### Computed change in volume per atom, maximum gap near the Fermi level and distance to the site's neighbours for point defects in crystals that contain phosphorus

We calculated the change in volume per atom, maximum gap near the Fermi level and distance to the site's neighbours of 7 point defects in crystals that contain phosphorus with r2SCAN+SOC as implemented in the unnamed plane-wave code, and the table that follows reports the values obtained.

```
crystal,crystal structure,defect,change in volume (%),max. gap near the Fermi level (eV),mean distance to neighbours (Å)
MgGeP2,I-42d,"Si-doped, cell of 40 atoms",-0.57,1.720,2.257
ZnGeP2,I-42d,"Ga-doped, cell of 40 atoms",0.30,1.407,2.370
Zn2Si2As3P,C2,"S-doped, cell of 32 atoms",0.35,1.126,2.406
AuPS4,I-4,"Hg-doped, cell of 24 atoms",3.29,1.105,2.546
CdP2,Pna2_1,"Pb-doped, cell of 24 atoms",3.73,0.724,2.590
CuAg2PSe4,I-4,"As-doped, cell of 40 atoms",0.87,0.373,2.388
YP5,P2_1/m,"Ca-doped, cell of 36 atoms",0.36,0.249,3.041
```

The maximum gap near the Fermi level spans a range from 0.249 eV for Ca-doped YP5 up to 1.720 eV for Si-doped MgGeP2. As a rule, though not without exceptions, the crystals with a larger distance to the site's neighbours are those with a smaller maximum gap near the Fermi level. An exception to the trend appears when Hg-doped AuPS4 is compared with As-doped CuAg2PSe4. The distance to the site's neighbours of Hg-doped AuPS4, 2.546 Å, is larger than that of As-doped CuAg2PSe4, 2.388 Å, and still its maximum gap near the Fermi level is larger, 1.105 eV against 0.373 eV. A close match in distance to the site's neighbours between S-doped Zn2Si2As3P and As-doped CuAg2PSe4, 2.406 Å compared with 2.388 Å, does not carry over to the maximum gap near the Fermi level, which is 1.126 eV for the former and 0.373 eV for the latter.